The data set covers 8 films with (11-20) faces. For each of them it gives the electron affinity, surface energy and ionisation energy, calculated with PBE using PySCF 2.15.1.

| crystal | crystal structure | film | electron affinity (eV) | surface energy (J/m²) | ionisation energy (eV) |
|---|---|---|---|---|---|
| In2SbAs(11-20) | R3m | 6.8 Å | 4.290 | 0.4 | 4.7 |
| Ge2Sn3C(11-20) | P3m1 | 4.1 Å | 3.918 | 0.4 | 4.3 |
| Al2AsP(11-20) | P3m1 | 9.9 Å | 3.826 | 0.7 | 5.5 |
| CdSnTeSe(11-20) | R3m | 6.5 Å | 3.493 | 0.1 | 4.9 |
| Cd2SeS(11-20) | P3m1 | 8.6 Å | 4.298 | 0.3 | 6.0 |
| Zn2TeSe(11-20) | P3m1 | 4.2 Å | 3.140 | 0.2 | 5.8 |
| AlGaAsN(11-20) | P3m1 | 5.4 Å | 4.545 | 0.4 | 5.0 |
| BiSb(11-20) | R3m | 4.5 Å | 4.341 | 0.2 | 4.4 |

Sorting the entries by surface energy does not put them in any recognisable order of electron affinity. Of all entries, Al2AsP(11-20) has the highest surface energy (0.7 J/m²) and CdSnTeSe(11-20) the lowest (0.1 J/m²). Of the entries, 3 contain arsenic. Their mean surface energy is 0.5 J/m², while the remaining crystals average 0.2 J/m².